# Volume per atom, density and maximum atomic spin moment for a set of crystals of space group Pm

Below are volume per atom, density and maximum atomic spin moment for 8 crystals of space group Pm, as obtained from calculations with PBE in VASP. The column for mean atomic mass is computed from the formula alone.

```
crystal     volume per atom (Å³)  density (g/cm³)  max. spin moment of an atom (μB)  mean atomic mass (u)
CoIrW2Mo4                   15.2           13.688                             1.086                 125.3
NiPt2RuSi4                  14.2            9.664                             0.229                  82.8
Mn3Co4WP4                   11.6            8.471                             2.916                  59.0
Nb2FeCoS2                   15.0            6.740                             2.419                  60.8
TiTaNb2O8                   11.7            6.395                             0.221                  45.2
LaYTi2O6                    13.2            5.258                             0.689                  42.0
BaSrVSbO6                   17.5            4.674                             0.615                  49.4
TiAlGa2P4                   21.4            3.287                             0.422                  42.3
```

The density ranges from 3.287 g/cm³ for TiAlGa2P4 to 13.688 g/cm³ for CoIrW2Mo4. Mean atomic mass and density tend to move together here. Crystals with a higher mean atomic mass mostly show a higher density.

The tendency does not hold for Nb2FeCoS2 compared with Mn3Co4WP4. With mean atomic mass values of 60.8 u and 59.0 u, their densities are 6.740 g/cm³ and 8.471 g/cm³, so the density of Nb2FeCoS2 is lower. Although its atoms are heavier, Nb2FeCoS2 is less dense than Mn3Co4WP4. This is because its atoms take up more room, 15.0 Å³ per atom against 11.6 Å³, and the difference in volume outweighs the difference in mass.